Listed here are 6 crystals of space group R-3c that contain sulfur with their band gap, lattice parameter c and mean nearest-neighbour distance, all calculated at the r2SCAN level using the unnamed code.

| crystal | band gap (eV) | c (Å) | mean nearest-neighbour distance (Å) |
|---|---|---|---|
| Al2S3 | 2.889 | 16.37 | 2.38 |
| Ga2S3 | 1.057 | 16.67 | 2.39 |
| Zr3S | 0.000 | 17.26 | 2.47 |
| In2S3 | 1.008 | 17.73 | 2.57 |
| Lu2S3 | 2.854 | 18.19 | 2.65 |
| TeS3 | 0.000 | 13.32 | 2.66 |

The lattice parameter c ranges from 13.32 Å for TeS3 to 18.19 Å for Lu2S3. Knowing the lattice parameter c of a crystal here says little about its band gap. Down the group the lattice parameter c climbs steadily: Al2S3 16.37 Å, Ga2S3 16.67 Å, In2S3 17.73 Å.